This table collects calculated formation energy and density of states near the Fermi level for 7 crystals that contain sulfur, obtained with r2SCAN+rVV10 in VASP. The mean atomic mass is taken from the formula, so it is not an output of the calculations.

| crystal | structure | formation energy (eV/atom) | mean atomic mass (u) | DOS within 0.2 eV of the Fermi level (states/eV per atom) |
|---|---|---|---|---|
| TiMo2Se4S2 | P-3m1 | −0.8594 | 68.9 | 0.376 |
| GeSeS | P-3m1 | −0.2424 | 61.2 | 0.130 |
| Sn2CS2 | I4/mmm | 0.4716 | 62.7 | 0.262 |
| TaW2Se4S2 | P3m1 | −0.6210 | 103.2 | 0.437 |
| BS | wurtzite | 0.4084 | 21.4 | 0.311 |
| TiWSe2S2 | P3m1 | −0.9616 | 75.6 | 0.297 |
| TaPt2S6 | C2/m | −0.6685 | 84.8 | 0.548 |

The mean atomic mass and the density of states near the Fermi level tend to rise together: a higher mean atomic mass usually goes with a higher density of states near the Fermi level. Sn2CS2 goes against this tendency: its mean atomic mass is higher than that of BS (62.7 u against 21.4 u), yet its density of states near the Fermi level is lower (0.262 states/eV per atom against 0.311 states/eV per atom). The density of states near the Fermi level ranges from 0.130 states/eV per atom for GeSeS to 0.548 states/eV per atom for TaPt2S6.